Calculated band gap and surface energy for films with (11-20) faces

All 9 films with (11-20) faces in the table were run through GPAW with LDA to obtain their band gap and surface energy.

| crystal | crystal structure | film | band gap (eV) | surface energy (J/m²) |
|---|---|---|---|---|
| MoP(11-20) | WC type | 8.0 Å | 0.00 | 2.892 |
| NaLuS2(11-20) | R-3m | 5.7 Å | 1.64 | 1.152 |
| YTaC2(11-20) | R-3m | 6.5 Å | 0.00 | 2.716 |
| HfTaC2(11-20) | R-3m | 7.9 Å | 0.00 | 3.922 |
| ZnPd(11-20) | R-3m | 7.1 Å | 0.00 | 1.694 |
| Hg2AsI(11-20) | R3m | 6.7 Å | 1.49 | 0.192 |
| Si2Ge2SnC(11-20) | P3m1 | 5.6 Å | 0.00 | 1.230 |
| Pb2SeS(11-20) | R3m | 8.4 Å | 1.01 | 0.439 |
| MgB2(11-20) | P6/mmm | 10.6 Å | 0.00 | 2.785 |

There is a general tendency for a larger band gap to come with a lower surface energy. Not every pair follows the tendency. The band gap of NaLuS2(11-20) is larger than that of Hg2AsI(11-20) (1.64 eV versus 1.49 eV), while its surface energy of 1.152 J/m² is higher than the 0.192 J/m² of Hg2AsI(11-20). Looking down the surface energy column, the values run from 0.192 J/m² for Hg2AsI(11-20) to 3.922 J/m² for HfTaC2(11-20). Averaged over the 3 crystals that contain carbon, the surface energy is 2.623 J/m². The remaining crystals average 1.526 J/m².